Using GPAW 26.7.0, the defect formation energy and density of states near the Fermi level of the 11 germanium vacancies collected in this table were computed with PBEsol.

```
crystal	crystal structure	defect	defect formation energy (eV)	DOS within 0.4 eV of the Fermi level (states/eV per atom)
Ge	R-3	Ge vacancy (site 2 of 2), cell of 31 atoms	1.3	0.23
W5Si6Ge4	Cm	Ge vacancy (site 1 of 4), cell of 29 atoms	1.6	0.32
W2Mo2Si5Ge3	Pm	Ge vacancy (next to 2 Ge, 1 Mo, 3 Si and 4 W), cell of 23 atoms	2.3	0.39
Ge7C	P3m1	Ge vacancy (site 7 of 7), cell of 31 atoms	2.2	0.24
Co3NiSi3Ge	R3	Ge vacancy, cell of 31 atoms	1.0	0.39
Ti4AlGeC2	P-6m2	Ge vacancy, cell of 31 atoms	2.5	0.48
W5Ge3	P6_3/mcm	Ge vacancy, cell of 31 atoms	1.2	0.65
Ge3Sn	P-4m2	Ge vacancy (next to 2 Ge and 2 Sn), cell of 31 atoms	1.7	0.25
NiPdSiGe	P2_1/m	Ge vacancy, cell of 31 atoms	1.7	0.34
FeGe	P2_13	Ge vacancy, cell of 31 atoms	1.6	0.88
Si2GeC	Cm	Ge vacancy (site 2 of 3), cell of 23 atoms	0.3	0.15
```

The lowest defect formation energy is found for the Ge vacancy in Si2GeC (0.3 eV), the highest defect formation energy for the Ge vacancy in Ti4AlGeC2 (2.5 eV). Here the defect formation energy and the density of states near the Fermi level appear to be largely unrelated.

For each defect, the energy refers to a neutral defect and to atoms exchanged with the pure elements.